## Calculated reflectance at 589 nm and formation energy of crystals that contain tin

For 11 crystals that contain tin, the reflectance at 589 nm and formation energy were calculated with VASP 6.6.1 at the r2SCAN level and are given in the table.

| crystal | structure | reflectance at 589 nm (%) | formation energy (eV/atom) |
|---|---|---|---|
| Ca12Si3SnO4 | Im-3m | 28 | −1.68 |
| CdCu2SnSe4 | I-42m | 24 | −0.45 |
| GeSnP2 | I-42d | 50 | 0.18 |
| Mg2SiSnAs4 | I-4 | 36 | −0.42 |
| Si3Sn3P8 | Pm | 39 | 0.11 |
| Sn2PN3 | P2_1 | 36 | 0.36 |
| GeSnO3 | cubic perovskite | 23 | −1.10 |
| SnTe | rock salt | 73 | −0.26 |
| NbSnPb2O6 | P4/mmm | 10 | −1.88 |
| CdSnP2 | P-4m2 | 31 | −0.14 |
| Ag3Au3Sn2 | Pmm2 | 74 | 0.00 |

With 74 %, Ag3Au3Sn2 has the highest reflectance at 589 nm in the table, while NbSnPb2O6 has the lowest, 10 %. Crystals with a higher reflectance at 589 nm mostly also have a higher formation energy.

One exception is SnTe. Its reflectance at 589 nm is higher than that of Sn2PN3 (73 % against 36 %), but its formation energy, −0.26 eV/atom, is lower than that of Sn2PN3, 0.36 eV/atom. The mean reflectance at 589 nm is 20 % for the 3 crystals that contain oxygen and 45 % for all other crystals in the table.